# The density, bulk modulus and Young's modulus of crystals of four elements

For 10 crystals of four elements, the table gives the density, bulk modulus and Young's modulus as calculated with PET-OMat-S+D3(BJ). The calculations were run in UPET.

\begin{tabular}{lrrrr}
\hline
crystal & structure & density (g/cm³) & bulk modulus (GPa) & Young's modulus (GPa) \\
\hline
Cs5Sr2BiSb2 & I4mm & 4.42 & 15.51 & 21 \\
GaSb3Te5Se & Pm & 6.51 & 33.35 & 36 \\
AlIn3Sb2P2 & Amm2 & 4.93 & 53.81 & 66 \\
Mo4Te3Se4S & P3m1 & 7.34 & 55.67 & 82 \\
Cd2GeSnP4 & P1 & 4.70 & 63.82 & 75 \\
LuScB2S6 & R-3 & 3.68 & 75.01 & 79 \\
AlGa2BAs4 & Pm & 4.86 & 77.82 & 118 \\
Mg2SiSnN4 & Ama2 & 4.27 & 145.61 & 192 \\
AlGaInN3 & C2/m & 6.91 & 192.72 & 288 \\
SiGeSnN4 & Cm & 6.23 & 220.42 & 389 \\
\hline
\end{tabular}

The two ends of the density column are Mo4Te3Se4S, whose value of 7.34 g/cm³ is the highest, and LuScB2S6, whose value of 3.68 g/cm³ is the lowest. Knowing the Young's modulus of a crystal in this set says little about its density.